# Crystals that contain selenium compared by maximum zone-centre phonon frequency without LO shift and formation energy

The table lists the maximum zone-centre phonon frequency without LO shift and formation energy of 15 crystals that contain selenium, calculated with PBE in Quantum ESPRESSO. The calculations do not produce the mean atomic mass. It follows from the formula.

```
crystal      structure  mean atomic mass (u)  max. phonon at Γ, no LO shift (cm⁻¹)  formation energy (eV/atom)
MgBeSe2         P6_3mc                    48                                532.53                     −0.9224
RbYSeO            Pmm2                    67                                400.00                     −1.9812
MgZnSe2         P6_3mc                    62                                317.18                     −0.9618
Sc2GaInSe6       P-3m1                    75                                307.44                     −0.8935
Zr3Se           P6_322                    88                                301.66                     −0.4174
Mg2Cd2TeSe3       Pmm2                    80                                274.49                     −0.8551
BaCa2PbSe       P4/mmm                   101                                270.76                     −0.9001
MgCdSe2           P3m1                    74                                260.66                     −0.9315
ZrHf3Se8         P-4m2                   105                                228.77                     −1.0511
MnCrSe2          P-3m1                    66                                226.68                     −0.3459
Au2Se3            Fdd2                   126                                215.07                      0.0010
InCuSe2           P3m1                    84                                212.21                     −0.3771
ZnCd3Se4         P-43m                    90                                180.03                     −0.6314
CdHgTeSe           R3m                   130                                148.48                     −0.3464
Hg4Te3Se           R3m                   158                                148.08                     −0.1502
```

As a rule, the maximum zone-centre phonon frequency without LO shift is lower where the mean atomic mass is higher. Compare Zr3Se with MnCrSe2: the mean atomic mass is 88 u for Zr3Se and 66 u for MnCrSe2, while the maximum zone-centre phonon frequency without LO shift is 301.66 cm⁻¹ and 226.68 cm⁻¹. So the crystal with the higher mean atomic mass here has the higher maximum zone-centre phonon frequency without LO shift. The results do not tell us whether each of these crystals can be made. Some are known only on paper.